Crystals of the CsCl type, density of states near the Fermi level, product of resistivity and mean free path and Drude plasma energy from calculation

The density of states near the Fermi level, product of resistivity and mean free path and Drude plasma energy of 8 crystals of the CsCl type were calculated with PBE in FLEUR and are tabulated below.

| crystal | DOS within 0.2 eV of the Fermi level (states/eV per atom) | resistivity × mean free path (×10⁻¹⁶ Ω m²) | Drude plasma energy (eV) |
|---|---|---|---|
| AlRu | 0.8 | 5.6 | 7.7 |
| TaMo | 0.6 | 6.9 | 7.9 |
| ZnCu | 0.3 | 7.3 | 9.6 |
| BePd | 0.4 | 7.8 | 7.0 |
| MgPd | 0.4 | 8.1 | 7.6 |
| CdAg | 0.3 | 9.3 | 8.9 |
| MgAg | 0.3 | 9.3 | 8.4 |
| LuHg | 0.7 | 12.1 | 5.1 |

In most cases the density of states near the Fermi level is lower where the Drude plasma energy is higher. AlRu departs from this: its Drude plasma energy is higher than that of BePd (7.7 eV against 7.0 eV), yet its density of states near the Fermi level is higher (0.8 states/eV per atom against 0.4 states/eV per atom). The Drude plasma energy of AlRu (7.7 eV) is close to that of MgPd (7.6 eV), while the density of states near the Fermi level is 0.8 states/eV per atom and 0.4 states/eV per atom respectively.